Using r2SCAN as implemented in the unnamed code, we computed the density and lattice parameter a of 7 crystals of space group P6_3/mcm. The table below summarizes these values. The column for mean atomic mass is derived from each formula and does not depend on the calculations.

| crystal | density (g/cm³) | mean atomic mass (u) | a (Å) |
|---|---|---|---|
| Ta5C3 | 15.67 | 117.6 | 6.7294 |
| Ta5Ge3 | 14.04 | 140.3 | 7.6071 |
| Ta5Si3 | 12.90 | 123.6 | 7.4928 |
| Hf5CuSn3 | 11.89 | 145.8 | 8.5439 |
| Zr5CuPb3 | 9.64 | 126.8 | 8.7492 |
| La5In3 | 6.18 | 129.9 | 9.5151 |
| Ti5Ga4 | 6.02 | 57.6 | 7.8226 |

The values of the lattice parameter a span from 6.7294 Å, found for Ta5C3, to 9.5151 Å, found for La5In3. In general, the lattice parameter a is smaller where the density is higher, although the trend is not strict.

The trend does not hold for Zr5CuPb3 and Ti5Ga4. Although the density of Zr5CuPb3, 9.64 g/cm³, is higher than that of Ti5Ga4, 6.02 g/cm³, its lattice parameter a is larger, at 8.7492 Å against 7.8226 Å. In the series Ta5C3 6.7294 Å, Ta5Si3 7.4928 Å, Ta5Ge3 7.6071 Å, where one element is replaced by the next one down its group, the lattice parameter a rises at each step. The 3 crystals that contain tantalum have a mean lattice parameter a of 7.2764 Å, while the others average 8.6577 Å.